This data set lists the maximum shift of a host atom and defect formation energy of 11 point defects in crystals that contain lithium. All values were calculated with PET-OMat-S in UPET.

| crystal | crystal structure | defect | max. shift of a host atom (Å) | defect formation energy (eV) |
|---|---|---|---|---|
| Li4BrCl3 | C2/m | Br interstitial, +3% biaxial strain in the (001) plane, cell of 33 atoms | 1.466 | 2.169 |
| LiPbIO | C2/m | I interstitial, cell of 25 atoms | 1.327 | 0.820 |
| LiTa2AgTe6 | C2/m | Te vacancy (next to 2 Li, 3 Ta and 7 Te), cell of 29 atoms | 1.002 | 1.097 |
| KLiTe | P4/nmm | Te interstitial, +1.5% biaxial strain in the (001) plane, cell of 25 atoms | 0.978 | 1.508 |
| Li3Sb | Fm-3m | H interstitial, cell of 33 atoms | 0.559 | 0.957 |
| Li3Bi | P6_3/mmc | Bi vacancy, cell of 23 atoms | 0.465 | 0.624 |
| NaLiHg | P-6m2 | Hg vacancy, cell of 35 atoms | 0.126 | 1.014 |
| Li3BS3 | Pnma | Li vacancy (site 2 of 2), cell of 27 atoms | 0.122 | 2.829 |
| NaLiNb2O6 | R3 | Na vacancy, cell of 39 atoms | 0.093 | 3.493 |
| LiSb | P4/mmm | H interstitial, cell of 33 atoms | 0.083 | 0.738 |
| LiCu3 | I4/mmm | Li-on-Cu antisite (site 1 of 2), cell of 32 atoms | 0.029 | -0.079 |

Sorting by defect formation energy does not bring the values of maximum shift of a host atom into any recognisable order. Across the set, maximum shift of a host atom ranges from 0.029 Å for the Li-on-Cu antisite in LiCu3 to 1.466 Å for the Br interstitial in Li4BrCl3. Defect energies are given for neutral defects, with atoms exchanged with the pure elements.